So we have 15 crystals that contain barium. For each, the table shows the longitudinal speed of sound, Debye temperature and shear modulus, calculated with SevenNet-l3i5+D3(BJ). The code was SevenNet 0.13.0.

| crystal | longitudinal speed of sound (km/s) | elastic Debye temperature (K) | shear modulus (GPa) |
|---|---|---|---|
| Ba2TiPbO6 (Fm-3m) | 5.87 | 451.99 | 79.5 |
| BaSrSn2O4 (P2_1) | 3.52 | 239.19 | 21.4 |
| Ba2HfTiSe6 (Fm-3m) | 4.04 | 225.33 | 24.6 |
| Ba2Hf7S16 (R-3) | 4.50 | 273.65 | 32.4 |
| Ba3Ta2O8 (R-3m) | 4.00 | 250.08 | 24.7 |
| Ba2ZrSnO6 (P4/mmm) | 6.49 | 508.44 | 93.1 |
| Ba3SrSn4O8 (P1) | 3.58 | 241.75 | 22.6 |
| BaNaHfNbO6 (F-43m) | 6.87 | 537.01 | 96.3 |
| BaSrCl2F2 (Imma) | 4.12 | 254.37 | 19.3 |
| BaCaHf2O6 (P4/mmm) | 6.22 | 478.43 | 90.3 |
| Ba3HfTi2O9 (Amm2) | 5.96 | 481.86 | 81.8 |
| BaLa2HfO6 (P2_1/c) | 4.96 | 342.32 | 47.6 |
| Ba3HfSn2O9 (P-3m1) | 6.15 | 487.96 | 96.5 |
| Ba3Hf2SnO9 (P-3m1) | 6.06 | 478.90 | 98.5 |
| BaSrTiSnO6 (I-4) | 6.64 | 520.28 | 84.4 |

Put the Debye temperature next to the longitudinal speed of sound. Mostly, when one goes up, so does the other. But look at Ba3SrSn4O8 and Ba2HfTiSe6. Ba3SrSn4O8 has the higher Debye temperature, 241.75 K against 225.33 K. Yet its longitudinal speed of sound is lower: 3.58 km/s against 4.04 km/s. For the longitudinal speed of sound, the two ends are BaNaHfNbO6 at 6.87 km/s and BaSrSn2O4 at 3.52 km/s. Mean longitudinal speed of sound: 5.53 km/s for the 12 crystals that contain oxygen, 4.22 km/s for the others.